Crystals of space group C2/m: formation energy and mean nearest-neighbour distance

This table gathers the formation energy and mean nearest-neighbour distance of 9 crystals of space group C2/m, all computed at the r2SCAN level with VASP.

| crystal | formation energy (eV/atom) | mean nearest-neighbour distance (Å) |
|---|---|---|
| Mg2Ge3O8 | −2.239 | 1.893 |
| Al3GaCu4O8 | −2.130 | 1.878 |
| TiW2SnS8 | −0.764 | 2.427 |
| ZrTa3C2 | −0.682 | 2.209 |
| Ta3V2C5 | −0.636 | 2.135 |
| NaN3 | −0.183 | 1.493 |
| Ge8Se5S3 | −0.135 | 2.743 |
| Ge8TeSe7 | −0.113 | 2.811 |
| TaW2Mo | −0.087 | 2.755 |

- The formation energy ranges from −2.239 eV/atom for Mg2Ge3O8 to −0.087 eV/atom for TaW2Mo.
- There is a general tendency for the formation energy to be higher where the mean nearest-neighbour distance is larger.
- The trend fails for TiW2SnS8 against NaN3: TiW2SnS8 leads in mean nearest-neighbour distance (2.427 Å against 1.493 Å), but its formation energy is lower (−0.764 eV/atom against −0.183 eV/atom).